Calculated defect formation energy, density of states near the Fermi level and maximum shift of a host atom for point defects in crystals that contain selenium

Using VASP, the defect formation energy, density of states near the Fermi level and maximum shift of a host atom of the 9 point defects in crystals that contain selenium collected in this table were computed with PBEsol.

| crystal | crystal structure | defect | defect formation energy (eV) | DOS within 0.4 eV of the Fermi level (states/eV per atom) | max. shift of a host atom (Å) |
|---|---|---|---|---|---|
| Ni4As3Se5 | R3 | As-on-Se antisite (site 3 of 3), cell of 24 atoms | −0.2 | 0.5 | 0.02 |
| TiSn3Se4S4 | C2/m | S vacancy (next to 2 Sn and 1 Ti), cell of 23 atoms | 1.0 | 0.2 | 0.53 |
| GeSb2Se4 | R-3m | Ge vacancy, cell of 27 atoms | 1.0 | 0.4 | 0.63 |
| PtTeSe | P2_1/m | Se-on-Pt antisite, cell of 24 atoms | 1.4 | 0.3 | 0.32 |
| PtSe2 | CdI2 type | Se vacancy, cell of 26 atoms | 1.6 | 0.3 | 0.09 |
| PdSe2 | Pa-3 | Se-on-Pd antisite, cell of 24 atoms | 2.5 | 0.5 | 0.15 |
| Pt3Se4S2 | C2/m | S interstitial, cell of 28 atoms | 2.7 | 0.3 | 0.71 |
| PdSbSe | P2_13 | C interstitial, cell of 25 atoms | 4.2 | 0.4 | 0.97 |
| ZrTiSeC | R3m | Zr interstitial, cell of 29 atoms | 6.2 | 0.4 | 0.76 |

Among these crystals, the Zr interstitial in ZrTiSeC has the highest defect formation energy, 6.2 eV, and the As-on-Se antisite in Ni4As3Se5 the lowest defect formation energy, −0.2 eV. Crystals with a larger maximum shift of a host atom tend to have a higher defect formation energy as well. One deviation concerns the Ge vacancy in GeSb2Se4 and the Se-on-Pd antisite in PdSe2, where the maximum shift of a host atom is larger for the Ge vacancy in GeSb2Se4 (0.63 Å, compared with 0.15 Å for the Se-on-Pd antisite in PdSe2) but the defect formation energy of the Ge vacancy in GeSb2Se4 (1.0 eV) is lower than that of the Se-on-Pd antisite in PdSe2 (2.5 eV). Likewise, the S vacancy in TiSn3Se4S4 shows the larger maximum shift of a host atom when compared with the Se vacancy in PtSe2 (0.53 Å and 0.09 Å, respectively), but its defect formation energy is lower (1.0 eV against 1.6 eV). For each defect, the energy refers to a neutral defect and to atoms exchanged with the pure elements.